For 10 point defects in crystals that contain zinc, the maximum atomic spin moment, gap between filled and empty levels, change in volume per atom and distance to the site's neighbours were calculated with r2SCAN+rVV10 using the unnamed code. The results are tabulated below.

```
crystal    crystal structure                      defect  max. spin moment of an atom (μB)  gap between filled and empty levels (eV)  change in volume (%)  mean distance to neighbours (Å)
ZnAlGaO4                Imma  Au-doped, cell of 28 atoms                              0.41                                     0.000                  3.12                            2.119
ZnTe                wurtzite                      25% Fe                              3.46                                     0.000                  0.16                            2.631
ZnO                 wurtzite  Co-doped, cell of 48 atoms                              2.51                                     0.050                  0.01                            1.970
ZnSiN2                Pna2_1  Sb-doped, cell of 32 atoms                              0.20                                     0.256                  4.00                            2.051
ZnS                   P6_3mc  Sb-doped, cell of 36 atoms                              0.35                                     0.898                  3.05                            2.753
ZnSnP2                 I-42d  Ni-doped, cell of 40 atoms                              0.97                                     0.000                 −2.33                            2.231
Zn2AlCuS4              I-42m  Pb-doped, cell of 40 atoms                              0.13                                     0.096                  2.67                            2.652
ZnCN2                  I-42d  Ge-doped, cell of 32 atoms                              0.11                                     0.543                  5.99                            1.854
ZnAl2O4               spinel  As-doped, cell of 28 atoms                              0.28                                     1.047                  3.56                            2.118
Cu2ZnSnS4              I-42m  Cr-doped, cell of 40 atoms                              3.41                                     0.155                  0.37                            2.368
```

Of all entries, ZnTe with 25% Fe gave the largest maximum atomic spin moment (3.46 μB) and Ge-doped ZnCN2 the smallest (0.11 μB). Where the maximum atomic spin moment was larger, the change in volume per atom was usually smaller. An exception appeared between Au-doped ZnAlGaO4 and Pb-doped Zn2AlCuS4. The maximum atomic spin moment was 0.41 μB for Au-doped ZnAlGaO4 and 0.13 μB for Pb-doped Zn2AlCuS4, but the change in volume per atom was 3.12 % and 2.67 %, so the change in volume per atom of Au-doped ZnAlGaO4 was larger. A further departure was recorded for ZnTe with 25% Fe relative to Ni-doped ZnSnP2. Its maximum atomic spin moment was larger (3.46 μB against 0.97 μB), and its change in volume per atom was nevertheless larger (0.16 % against −2.33 %). The mean maximum atomic spin moment was 0.27 μB for the 3 crystals that contain aluminium and 1.57 μB for all other entries.